Calculated density and mean nearest-neighbour distance for crystals that contain barium

I ran MACE-MPA-0 calculations in MACE for 10 crystals that contain barium, and the table collects the resulting density and mean nearest-neighbour distance. The mean atomic mass is not a result of the calculations. I read it off the formula.

| crystal | density (g/cm³) | mean atomic mass (u) | mean nearest-neighbour distance (Å) |
|---|---|---|---|
| Ba3Sb (Fm-3m) | 5.165 | 133 | 3.82 |
| BaSrBi (Imm2) | 5.636 | 145 | 3.55 |
| Ba3Sn2 (P4_32_12) | 5.401 | 130 | 3.34 |
| Ba2SO (P4/mmm) | 4.731 | 81 | 3.04 |
| BaAg2SnS4 (I222) | 4.789 | 75 | 2.55 |
| BaSrZrNbO6 (F-43m) | 5.780 | 51 | 2.24 |
| BaSr2Sn3O9 (P4/mmm) | 6.366 | 54 | 2.23 |
| Ba3HfTi2O9 (Cmmm) | 6.711 | 55 | 2.18 |
| Ba2SrTi4PbO12 (I4/mmm) | 6.195 | 48 | 2.15 |
| Ba3Ge2B6O16 (P-1) | 4.343 | 33 | 1.61 |

- Ba3HfTi2O9 has the highest density here (6.711 g/cm³), while Ba3Ge2B6O16 sits at the other end with 4.343 g/cm³.
- Knowing the density of a crystal in this table does not help much in guessing its mean nearest-neighbour distance.
- If I separate the 4 crystals that contain strontium from the others, their mean density comes to 5.994 g/cm³, compared with 5.190 g/cm³.

Calculations like these cannot tell us whether all of these crystals can actually be made, and some of them exist only on paper.